## The maximum atomic spin moment and density of states near the Fermi level of point defects in crystals that contain aluminium from calculation

Below are the maximum atomic spin moment and density of states near the Fermi level of 7 point defects in crystals that contain aluminium, obtained from PBEsol calculations in SIESTA. All structures were first relaxed with r2SCAN and then used for these calculations.

| crystal | crystal structure | defect | max. spin moment of an atom (μB) | DOS within 0.4 eV of the Fermi level (states/eV per atom) |
|---|---|---|---|---|
| AlNi | P3m1 | 16.7% Fe | 2.40 | 0.6 |
| MnAl | P4/mmm | Co-doped, cell of 32 atoms | 2.58 | 0.6 |
| NbAlCo2 | Heusler | H interstitial, cell of 33 atoms | 0.93 | 0.6 |
| AlFe3 | Fm-3m | 12.5% Pb | 2.48 | 1.0 |
| TaAl3 | I4/mmm | Fe-doped, cell of 36 atoms | 2.74 | 0.3 |
| TiAlCu2 | Heusler | 12.5% V | 1.50 | 0.5 |
| TaAlCo2 | Heusler | W-doped, cell of 32 atoms | 1.00 | 0.6 |

Fe-doped TaAl3 has the largest maximum atomic spin moment in the table, at 2.74 μB, and the H interstitial in NbAlCo2 the smallest, at 0.93 μB. No consistent trend links the density of states near the Fermi level to the maximum atomic spin moment here.